### Formation energy and mean nearest-neighbour distance across crystals that contain silicon

Here are 10 crystals that contain silicon with their formation energy and mean nearest-neighbour distance. The values come from r2SCAN-L calculations run in VASP.

```
crystal            formation energy (eV/atom)  mean nearest-neighbour distance (Å)
SiO2 (P6_322)                           -2.84                                1.607
SnSiO4 (P6_3)                           -2.08                                1.668
SiSn3O8 (P3)                            -1.70                                1.802
NiPdSi2 (Pmc2_1)                        -0.39                                2.340
Ni2Pt2SiGe (P4mm)                       -0.45                                2.357
Pt4SiGe (P4/mmm)                        -0.50                                2.497
TiTa2Si2 (P4/mbm)                       -0.63                                2.506
TiNb2Si2 (P4/mbm)                       -0.73                                2.514
WMoSiGe3 (Cm)                            0.01                                2.648
WMoSiGe3 (Amm2)                          0.01                                2.649
```

- 3 of the crystals contain oxygen. Their formation energy averages -2.21 eV/atom, while the others come to -0.38 eV/atom.
- Mean nearest-neighbour distance and formation energy tend to move together here. The crystals with a larger mean nearest-neighbour distance mostly show a higher formation energy.
- TiNb2Si2 and NiPdSi2 go against this. TiNb2Si2 has the larger mean nearest-neighbour distance of the two (2.514 Å against 2.340 Å), yet its formation energy is lower: -0.73 eV/atom against -0.39 eV/atom.

Not all of these crystals are necessarily makeable, and these calculations can't settle that. Some exist only on paper.